Table of density of states near the Fermi level, Fermi velocity and volume per atom, crystals of space group R-3m

The table holds calculated density of states near the Fermi level, Fermi velocity and volume per atom of 7 crystals of space group R-3m. Method: r2SCAN+rVV10. Program: VASP.

```
crystal  DOS within 0.2 eV of the Fermi level (states/eV per atom)  mean Fermi velocity (×10⁵ m/s)  volume per atom (Å³)
Ba2N                                                          0.53                             3.1                  34.7
Sr2N                                                          0.29                             5.1                  29.5
Ca2N                                                          0.27                             5.2                  23.8
MoCl                                                          0.90                             2.8                  17.3
S                                                             0.42                            15.5                  16.7
NbO2                                                          0.78                             2.9                  11.5
CuO2                                                          0.88                             2.3                   9.6
```

A higher Fermi velocity mostly goes with a lower density of states near the Fermi level. Compare MoCl and CuO2. For MoCl, the Fermi velocity is 2.8 ×10⁵ m/s, for CuO2 it is 2.3 ×10⁵ m/s. So the Fermi velocity of MoCl is higher. But the density of states near the Fermi level of MoCl, 0.90 states/eV per atom, is higher than that of CuO2, 0.88 states/eV per atom.